The table that follows gathers 7 crystals with the cubic perovskite structure together with their band gaps. The values are not measured but calculated, with LDA as implemented in VASP. The geometries come from an earlier relaxation with r2SCAN. I have included the mean atomic mass for reference. It is taken from the formula, not computed.

```
crystal  band gap (eV)  mean atomic mass (u)
SrRuO3            0.00                 47.34
CsCdBr3           0.50                 97.01
CsCdCl3           1.47                 70.33
KCdF3             2.78                 41.70
BaZrO3            3.10                 55.31
NaMgF3            5.84                 20.86
KMgF3             7.06                 24.08
```

The band gap ranges from 0.00 eV for SrRuO3 to 7.06 eV for KMgF3. There is a tendency, though not a strict one, for the band gap to decrease as the mean atomic mass increases. A counterexample: CsCdCl3 (mean atomic mass 70.33 u, band gap 1.47 eV) and SrRuO3 (mean atomic mass 47.34 u, band gap 0.00 eV). The mean atomic mass of CsCdCl3 is higher, yet its band gap is larger. The mean band gap is 5.23 eV for the 3 crystals that contain fluorine and 1.27 eV for all the others.